Change in volume per atom, maximum gap near the Fermi level and distance to the site's neighbours of point defects in crystals that contain copper

For this part of the report we calculated the change in volume per atom, maximum gap near the Fermi level and distance to the site's neighbours of 13 point defects in crystals that contain copper using r2SCAN in the unnamed code, and the results are collected in the table.

| crystal | crystal structure | defect | change in volume (%) | max. gap near the Fermi level (eV) | mean distance to neighbours (Å) |
|---|---|---|---|---|---|
| AlCuO2 | P6_3/mmc | Br-doped, cell of 32 atoms | 6.3 | 0.979 | 2.463 |
| AlCuSe2 | I-42d | 25% Ag | 3.4 | 1.450 | 2.600 |
| CuScO2 | P6_3/mmc | S-doped, cell of 32 atoms | 1.7 | 2.089 | 2.108 |
| Cd3Cu2Sn3O8 | C2 | Ag-doped, cell of 32 atoms | 1.4 | 0.436 | 2.825 |
| AlGaCu2S4 | I-42m | 6.25% Zn | 1.0 | 1.200 | 2.329 |
| Cu2ZnSnSe4 | I-42m | Pb-doped, cell of 40 atoms | 0.7 | 0.268 | 2.712 |
| InCuSiSe4 | I-4 | Al-doped, cell of 35 atoms | 0.2 | 1.477 | 2.392 |
| Cu3PSe4 | Pmn2_1 | Si-doped, cell of 32 atoms | 0.1 | 0.445 | 2.297 |
| GaInCu2O4 | P-6m2 | N-doped, cell of 48 atoms | 0.1 | 0.509 | 1.788 |
| Al3CuP2Se2 | P-4m2 | S-doped, cell of 32 atoms | -0.4 | 0.937 | 2.434 |
| Cu2ZnSnS4 | I-4 | Mo-doped, cell of 40 atoms | -1.0 | 0.616 | 2.324 |
| CdCu2SiS4 | Pmn2_1 | Zn-doped, cell of 32 atoms | -1.6 | 1.519 | 2.375 |
| CuInS2 | I-42d | 25% Li | -3.0 | 0.893 | 2.410 |

Comparing the distance to the site's neighbours with the maximum gap near the Fermi level does not show a clear pattern for these crystals. The distance to the site's neighbours is almost the same for AlGaCu2S4 with 6.25% Zn (2.329 Å) and Si-doped Cu3PSe4 (2.297 Å), while the maximum gap near the Fermi level differs clearly: 1.200 eV against 0.445 eV.